## The bulk modulus and elastic constant C33 of crystals of space group P4/mmm from calculation

Below are the bulk modulus and elastic constant C33 of 17 crystals of space group P4/mmm, all calculated with SevenNet-l3i5 using SevenNet.

| crystal | bulk modulus (GPa) | C33 (GPa) |
|---|---|---|
| Ta2CuPt | 188.89 | 260.0 |
| NbGaPb2O6 | 153.74 | 234.2 |
| LaSiB12 | 162.89 | 370.4 |
| Sr3Ti2NbO9 | 159.56 | 282.1 |
| NbRhIr2 | 287.97 | 373.0 |
| CaYAsS | 62.46 | 132.6 |
| MnFe2Ni9 | 171.24 | 234.2 |
| YCd4PO4 | 93.90 | 136.2 |
| CaCuSe2 | 48.39 | 60.5 |
| Ni7Au | 199.60 | 258.5 |
| KLaSn2O6 | 146.62 | 279.9 |
| TaCo2Rh | 217.55 | 250.3 |
| CdCuO2 | 131.56 | 184.2 |
| Al4Co3Pt | 183.17 | 234.2 |
| Al2CoIr | 215.60 | 317.1 |
| TiNbRu2 | 235.76 | 279.6 |
| GaAlP2 | 93.44 | 193.0 |

The elastic constant C33 and the bulk modulus tend to move together in this set: crystals with a higher elastic constant C33 usually have a higher bulk modulus. LaSiB12 does not follow this: its elastic constant C33 is higher than that of TaCo2Rh (370.4 GPa against 250.3 GPa), yet its bulk modulus is lower (162.89 GPa against 217.55 GPa). LaSiB12 and NbRhIr2 have nearly the same elastic constant C33 (370.4 GPa and 373.0 GPa) but clearly different values of the bulk modulus (162.89 GPa and 287.97 GPa). At the top of the elastic constant C33 range is NbRhIr2 with 373.0 GPa, and at the bottom is CaCuSe2 with 60.5 GPa. The mean elastic constant C33 is 168.2 GPa for the 3 crystals that contain copper and 255.4 GPa for all other crystals in the table.